# Calculated elastic constant C13, Poisson's ratio and formation energy of crystals of space group R-3m

The table below lists the elastic constant C13, Poisson's ratio and formation energy of 8 crystals of space group R-3m, as calculated with PBEsol in VASP 6.6.1.

```
crystal	C13 (GPa)	Poisson's ratio	formation energy (eV/atom)
GaAlN2	77.41	0.2107	-0.778
LiScS2	27.71	0.2257	-1.829
Sn2SeO3	47.76	0.2644	-1.258
HfNiSi4	85.79	0.2852	-0.428
MgPb3S4	49.27	0.2862	-0.741
CsYF4	32.14	0.3000	-3.696
Zr3Ge3N8	135.44	0.3356	-0.714
InAgO2	90.63	0.3834	-1.107
```

- The highest elastic constant C13 in the table belongs to Zr3Ge3N8 (135.44 GPa), the lowest to LiScS2 (27.71 GPa).
- A tendency can be seen for the formation energy to be higher in those crystals whose elastic constant C13 is higher.
- InAgO2 and MgPb3S4 illustrate that the relation is not strict: InAgO2 has the higher elastic constant C13 of the two (90.63 GPa against 49.27 GPa), yet the lower formation energy (-1.107 eV/atom against -0.741 eV/atom).